**Crystals of space group P4/mmm that contain carbon: densities of states near the Fermi level**

This table collects 6 crystals of space group P4/mmm that contain carbon together with their densities of states near the Fermi level. The values come from calculations with RPBE, run in SIESTA. The mean atomic mass is worked out from the formula, not from the calculations.

```
crystal  DOS within 0.2 eV of the Fermi level (states/eV per atom)  mean atomic mass (u)
MgAlHC                                                        0.11                    16
HfSiCN                                                        0.29                    58
HfTiCN                                                        0.32                    63
HfVCN                                                         0.78                    64
HfNbC2                                                        0.31                    74
TaNbC2                                                        0.34                    74
```

There is a tendency here: a higher mean atomic mass usually goes along with a higher density of states near the Fermi level. HfNbC2 and HfVCN go against this. With 74 u, HfNbC2 has the higher mean atomic mass (for HfVCN it is 64 u), but the density of states near the Fermi level of HfNbC2, 0.31 states/eV per atom, is lower than that of HfVCN, 0.78 states/eV per atom. The density of states near the Fermi level runs from 0.11 states/eV per atom for MgAlHC up to 0.78 states/eV per atom for HfVCN. The mean atomic mass is almost equal for HfTiCN (63 u) and HfVCN (64 u). Their density of states near the Fermi level, however, differs clearly, with 0.32 states/eV per atom for HfTiCN and 0.78 states/eV per atom for HfVCN. We can split the table into two groups: 3 crystals that contain nitrogen, with a mean density of states near the Fermi level of 0.46 states/eV per atom, and the rest, with a mean of 0.25 states/eV per atom.